Crystals of three elements and their transverse speed of sound and bulk modulus

I ran 16 crystals of three elements through MACE at the MACE-MPA-0 level. The table gives their transverse speed of sound and bulk modulus. I didn't calculate the mean atomic mass. It's taken from the formula of each crystal.

\begin{tabular}{lrrrr}
\hline
crystal & structure & transverse speed of sound (km/s) & bulk modulus (GPa) & mean atomic mass (u) \\
\hline
ScPdSb & half-Heusler & 2.24 & 96.1 & 91.0 \\
Ta3VC2 & P6\_3/mmc & 2.51 & 257.2 & 103.0 \\
In5AsP4 & R3m & 2.38 & 65.4 & 77.3 \\
Mg3Te2Se & I-4m2 & 1.98 & 40.0 & 67.8 \\
InCu6Sn & P4/mmm & 2.10 & 110.8 & 76.9 \\
TiNb3N4 & Pm-3m & 3.42 & 303.1 & 47.8 \\
NiRuSi2 & P2\_1 & 3.40 & 199.1 & 54.0 \\
Mo3Si4Ge2 & Fmm2 & 4.72 & 212.7 & 60.6 \\
Mg3CdO4 & Cm & 3.07 & 108.4 & 31.2 \\
Al2CoPd6 & Cm & 2.19 & 153.0 & 83.5 \\
GaBiTe3 & C2/m & 1.19 & 32.5 & 132.3 \\
Co4WMo3 & P-6m2 & 2.14 & 244.5 & 88.4 \\
Ta2Co9Mo & R3m & 3.08 & 232.4 & 82.4 \\
WMo7N8 & P3m1 & 4.41 & 369.4 & 60.5 \\
SnPb3Se4 & Cmmm & 1.69 & 44.4 & 132.0 \\
NbWMo2 & Heusler & 3.21 & 317.3 & 117.2 \\
\hline
\end{tabular}

GaBiTe3 has the lowest bulk modulus here, 32.5 GPa. At the other end is WMo7N8, with 369.4 GPa. If you sort by transverse speed of sound, the bulk modulus mostly rises along with it. A higher transverse speed of sound tends to mean a higher bulk modulus. Compare Mg3CdO4 with Co4WMo3. Mg3CdO4 has a higher transverse speed of sound (3.07 km/s against 2.14 km/s). Its bulk modulus, though, is lower: 108.4 GPa against 244.5 GPa. NiRuSi2 does not follow the tendency either, compared with Ta3VC2. Its transverse speed of sound is higher, at 3.40 km/s against 2.51 km/s. Its bulk modulus is lower, though, at 199.1 GPa against 257.2 GPa. Group the crystals by whether they contain tungsten. The 3 that do have a mean bulk modulus of 310.4 GPa. The others come to 142.7 GPa.